**Crystals that contain carbon: basal-plane Drude plasma energy, mean nearest-neighbour distance and basal-plane phonon-limited resistivity at 300 K**

Calculated quantities: basal-plane Drude plasma energy, mean nearest-neighbour distance and basal-plane phonon-limited resistivity at 300 K. Set: 6 crystals that contain carbon. Method: PBEsol. Program: unnamed code.

\begin{tabular}{lrrr}
\hline
crystal & basal-plane Drude plasma energy (eV) & mean nearest-neighbour distance (Å) & basal-plane phonon-limited resistivity at 300 K (μΩ cm) \\
\hline
Zr2HfCN2 (P3m1) & 7.2 & 2.274 & 13.72 \\
Hf2TaC3 (P-3m1) & 5.2 & 2.260 & 18.29 \\
Zr2TaC2N (P3m1) & 5.6 & 2.248 & 29.75 \\
ZrWC2 (P-6m2) & 2.9 & 2.207 & 30.61 \\
Ta2C (CdI2 type) & 3.5 & 2.178 & 15.96 \\
Sc2BC2 (I4/mmm) & 3.1 & 1.775 & 25.99 \\
\hline
\end{tabular}

The data show a tendency for a higher basal-plane Drude plasma energy to go with a larger mean nearest-neighbour distance. The tendency does not hold for Zr2TaC2N compared with Hf2TaC3. Although the basal-plane Drude plasma energy of Zr2TaC2N is higher (5.6 eV against 5.2 eV), its mean nearest-neighbour distance, 2.248 Å, is smaller than the 2.260 Å of Hf2TaC3. The largest mean nearest-neighbour distance in the table belongs to Zr2HfCN2 (2.274 Å), the smallest to Sc2BC2 (1.775 Å).